Using VASP with PBE, we calculated the degree of spin polarisation near the Fermi level, maximum atomic spin moment and formation energy of 15 crystals that contain cadmium, and the results are collected in the table.

```
crystal,structure,degree of spin polarisation (%),max. spin moment of an atom (μB),formation energy (eV/atom)
SrDyCdSbO6,F-43m,91.3,4.95,-2.073
Mn2ZnCdO4,P4/mmm,78.9,4.47,-1.146
MnCdTe2,P4/mmm,49.0,4.30,-0.139
Mn2CdNi,P4/mmm,47.2,3.65,0.129
Mn2CdFe4Pb,R-3m,44.6,2.73,0.454
CdFeCo2,P4/mmm,55.1,2.66,0.132
Mn2CdFe4Sn,R-3m,41.3,2.62,0.293
SrCrCdBiSe6,F-43m,30.2,2.49,-0.227
PrCdAu,P6_3/mmc,63.5,2.10,-0.634
Mn2CdFe4Ge,R-3m,7.4,2.00,0.221
ZnCdNiO3,Imm2,90.5,1.54,-0.954
VCdN2,R-3m,77.4,0.94,-0.087
CdCuC2O6,R-3,99.9,0.61,-1.178
ZnCd2CuO4,Pm,87.3,0.58,-0.911
MgCd2CuO4,P3m1,56.2,0.37,-1.200
```

At 99.9 %, the degree of spin polarisation near the Fermi level of CdCuC2O6 is the highest listed. Mn2CdFe4Ge sits at the other end with 7.4 %. Crystals with a higher degree of spin polarisation near the Fermi level mostly have a lower formation energy, though there are exceptions. CdFeCo2 and SrCrCdBiSe6 run against this tendency: CdFeCo2 has the higher degree of spin polarisation near the Fermi level of the two (55.1 % against 30.2 %), yet its formation energy is higher (0.132 eV/atom against -0.227 eV/atom). Similar degree of spin polarisation near the Fermi level need not mean similar formation energy: SrDyCdSbO6 (91.3 %, -2.073 eV/atom) and ZnCdNiO3 (90.5 %, -0.954 eV/atom) show this.